**Calculated defect formation energy and density of states near the Fermi level for tantalum vacancies**

This table gives calculated defect formation energy and density of states near the Fermi level of 10 tantalum vacancies. The calculations were done with PBE in Quantum ESPRESSO.

| crystal | crystal structure | defect | defect formation energy (eV) | DOS within 0.4 eV of the Fermi level (states/eV per atom) |
|---|---|---|---|---|
| TaSi2 | Fddd | Ta vacancy, cell of 35 atoms | 3.056 | 0.31 |
| TiTa2Si4Ge2 | C2 | Ta vacancy, cell of 26 atoms | 3.304 | 0.34 |
| TaW2N3 | P-62c | Ta vacancy, cell of 35 atoms | -0.647 | 0.37 |
| ZrTa4C5 | C2/m | Ta vacancy (site 1 of 2), cell of 29 atoms | 4.299 | 0.25 |
| Ti3TaN4 | P-3m1 | Ta vacancy, cell of 31 atoms | 2.179 | 0.59 |
| TaWSi2C4 | P3m1 | Ta vacancy, cell of 31 atoms | 3.562 | 0.30 |
| TaNbN2 | P-6m2 | Ta vacancy, cell of 31 atoms | 3.526 | 0.25 |
| ZrTaCN | P3m1 | Ta vacancy, cell of 35 atoms | 5.212 | 0.28 |
| Ta3B2 | P4/mbm | Ta vacancy (12-fold site), cell of 29 atoms | 2.103 | 0.34 |
| TaW | Cmmm | Ta vacancy, cell of 31 atoms | 3.490 | 0.74 |

- The 3 crystals that contain carbon have a mean density of states near the Fermi level of 0.28 states/eV per atom, the others one of 0.42 states/eV per atom.
- Density of states near the Fermi level and defect formation energy mostly change in opposite directions, with higher densities of states near the Fermi level going along with lower defect formation energies.
- The trend does not always hold. The Ta vacancy in TaW has a higher density of states near the Fermi level than the Ta vacancy in Ta3B2 (0.74 states/eV per atom against 0.34 states/eV per atom), yet its defect formation energy is higher: 3.490 eV compared with 2.103 eV.

The energies refer to neutral defects and to atoms taken from or returned to the pure elements.